**Electron affinity, band gap, surface energy and mean nearest-neighbour distance for a set of films with (11-20) faces: calculated values**

The table below lists the electron affinity, band gap, surface energy and mean nearest-neighbour distance of 10 films with (11-20) faces, calculated with PBEsol in GPAW 26.7.0.

| crystal | crystal structure | film | electron affinity (eV) | band gap (eV) | surface energy (J/m²) | mean nearest-neighbour distance (Å) |
|---|---|---|---|---|---|---|
| YAlO3(11-20) | R-3c | 10.5 Å | 2.5 | 4.120 | 1.4 | 1.94 |
| Cs2NaBr3(11-20) | P-3m1 | 7.1 Å | 1.7 | 3.668 | 0.2 | 3.21 |
| LiAgCl2(11-20) | R3m | 4.0 Å | 3.0 | 3.336 | 0.1 | 2.37 |
| LiAlS2(11-20) | P3m1 | 5.6 Å | 3.5 | 2.845 | 0.4 | 2.27 |
| ZnCdTe2(11-20) | P3m1 | 6.6 Å | 3.6 | 1.921 | 0.3 | 2.63 |
| ZnHgS2(11-20) | P3m1 | 5.9 Å | 4.2 | 1.847 | 0.3 | 2.32 |
| Al2CS(11-20) | P3m1 | 6.9 Å | 3.4 | 1.534 | 1.2 | 1.99 |
| GeSe(11-20) | R3m | 7.8 Å | 4.2 | 0.645 | 0.3 | 2.57 |
| Si2PbC3(11-20) | P3m1 | 9.9 Å | 3.9 | 0.458 | 0.9 | 1.88 |
| GeSnTeSe(11-20) | R3m | 6.3 Å | 4.2 | 0.317 | 0.4 | 2.64 |

There is a general tendency for the band gap to be smaller in crystals with a larger electron affinity. Not every pair follows the trend, however. ZnCdTe2(11-20) has a larger electron affinity than Al2CS(11-20), with 3.6 eV compared with 3.4 eV, but its band gap of 1.921 eV is larger than the 1.534 eV of Al2CS(11-20).